Table of refractive index and Poisson's ratio for crystals that contain oxygen

The table holds calculated refractive index and Poisson's ratio for 13 crystals that contain oxygen. The method was LDA, and the program was VASP.

| crystal | structure | long-wavelength refractive index | Poisson's ratio |
|---|---|---|---|
| ZrO2 | fluorite | 2.41 | 0.3108 |
| HfSiO4 | I-4m2 | 1.97 | 0.3513 |
| Ca2MgO3 | P-3m1 | 1.94 | 0.2363 |
| MgO | zinc blende | 1.73 | 0.3392 |
| BaSrZrTiO6 | F-43m | 2.35 | 0.2593 |
| BaTiO3 | R3m | 2.51 | 0.2909 |
| Li2SO3 | Cc | 1.71 | 0.2779 |
| SnSiO4 | I4_1md | 1.98 | 0.3077 |
| ZrHf3O8 | P2/m | 2.20 | 0.3067 |
| MgZnO2 | P3m1 | 1.93 | 0.3607 |
| GeO2 | rutile | 2.07 | 0.2762 |
| Ba2ScGaO4F2 | I4/mmm | 2.03 | 0.2655 |
| VGaO4 | Cmcm | 2.12 | 0.2647 |

Of all the crystals, MgZnO2 has the highest Poisson's ratio. It is 0.3607. At the other end stands Ca2MgO3, with 0.2363. Is the Poisson's ratio related to the refractive index here? The table shows no clear link. HfSiO4 and Ca2MgO3 are almost alike in refractive index, with 1.97 and 1.94. In Poisson's ratio they are clearly apart, with 0.3513 and 0.2363.